# Calculated maximum atomic spin moment and density of states near the Fermi level for sheets that contain vanadium

This table holds maximum atomic spin moment and density of states near the Fermi level for 7 sheets that contain vanadium. The values come from PBE calculations run in GPAW with local orbitals.

```json
[
  {"crystal": "ScVTe10", "max. spin moment of an atom (μB)": 1.07, "DOS within 0.2 eV of the Fermi level (states/eV per atom)": 0.4},
  {"crystal": "Zr2VSe6", "max. spin moment of an atom (μB)": 1.21, "DOS within 0.2 eV of the Fermi level (states/eV per atom)": 0.6},
  {"crystal": "ZrVSe4", "max. spin moment of an atom (μB)": 1.19, "DOS within 0.2 eV of the Fermi level (states/eV per atom)": 0.5},
  {"crystal": "VSnSe4", "max. spin moment of an atom (μB)": 1.02, "DOS within 0.2 eV of the Fermi level (states/eV per atom)": 0.5},
  {"crystal": "VMoTe2Se2", "max. spin moment of an atom (μB)": 0.66, "DOS within 0.2 eV of the Fermi level (states/eV per atom)": 0.6},
  {"crystal": "VSn2Se6", "max. spin moment of an atom (μB)": 1.09, "DOS within 0.2 eV of the Fermi level (states/eV per atom)": 0.5},
  {"crystal": "Hf2VSe6", "max. spin moment of an atom (μB)": 1.24, "DOS within 0.2 eV of the Fermi level (states/eV per atom)": 0.5}
]
```

The largest maximum atomic spin moment in the table belongs to Hf2VSe6, at 1.24 μB. At the other end is VMoTe2Se2, with 0.66 μB. In this table, the density of states near the Fermi level and the maximum atomic spin moment are not related in any clear way.